For 9 point defects in crystals that contain oxygen, the table gives the distance to the site's neighbours, maximum gap near the Fermi level and change in volume per atom. The calculations used PBE as implemented in GPAW 26.7.0.

| crystal | crystal structure | defect | mean distance to neighbours (Å) | max. gap near the Fermi level (eV) | change in volume (%) |
|---|---|---|---|---|---|
| SrCu2O2 | I4_1/amd | 25% F | 2.519 | 0.689 | 8.515 |
| BaSrTi2O6 | Amm2 | 8.33% N | 1.996 | 0.970 | 2.963 |
| ZrO2 | Ccce | 25% Y, +1.5% biaxial strain in the (110) plane | 2.258 | 4.213 | 2.574 |
| Ge2N2O | Cmc2_1 | 25% H | 1.776 | 1.480 | 2.466 |
| SiO2 | C2 | N-doped, cell of 24 atoms | 1.688 | 3.821 | 1.755 |
| Ta3NbO10 | Cm | 10% N | 2.031 | 0.617 | 1.164 |
| TiSiO4 | Cmmm | 6.25% F | 2.085 | 1.354 | 0.843 |
| HfO2 | I4_1/amd | Pd-doped, cell of 30 atoms | 2.048 | 2.241 | -1.223 |
| Cd4SiSnO8 | F-43m | 12.5% Al | 2.010 | 0.355 | -2.972 |

The change in volume per atom shows no clear trend with the maximum gap near the Fermi level. SrCu2O2 with 25% F has the largest change in volume per atom, at 8.515 %, and Cd4SiSnO8 with 12.5% Al the smallest, at -2.972 %.